Crystals of space group R-3m: volume per atom and density

The table lists the volume per atom and density of 12 crystals of space group R-3m, calculated with MACE-MPA-0+D3(BJ) in MACE 0.3.16. No calculation is needed for the mean atomic mass: the formula gives it.

| crystal | volume per atom (Å³) | mean atomic mass (u) | density (g/cm³) |
|---|---|---|---|
| CsLaTe2 | 42.57 | 131.75 | 5.14 |
| NaTlS2 | 21.78 | 72.87 | 5.56 |
| RbLaS2 | 30.06 | 72.12 | 3.98 |
| KSbS2 | 25.81 | 56.24 | 3.62 |
| Rb2CdSeSO6 | 17.02 | 44.58 | 4.35 |
| ScCuS2 | 21.09 | 43.16 | 3.40 |
| NaRhO2 | 10.94 | 39.47 | 5.99 |
| YSc4N5 | 11.86 | 33.88 | 4.74 |
| LiGaO2 | 8.79 | 27.17 | 5.13 |
| NaCrO2 | 10.59 | 26.75 | 4.19 |
| Mg3ZnO4 | 9.48 | 25.29 | 4.43 |
| CaMgO2 | 11.46 | 24.10 | 3.49 |

Of all entries, CsLaTe2 has the largest volume per atom, at 42.57 Å³, while LiGaO2 has the smallest, at 8.79 Å³. Crystals with a larger volume per atom mostly have a higher mean atomic mass as well. Compare CaMgO2 and LiGaO2: the volume per atom is 11.46 Å³ against 8.79 Å³, so larger for CaMgO2, but the mean atomic mass of CaMgO2, 24.10 u, is lower than the 27.17 u of LiGaO2.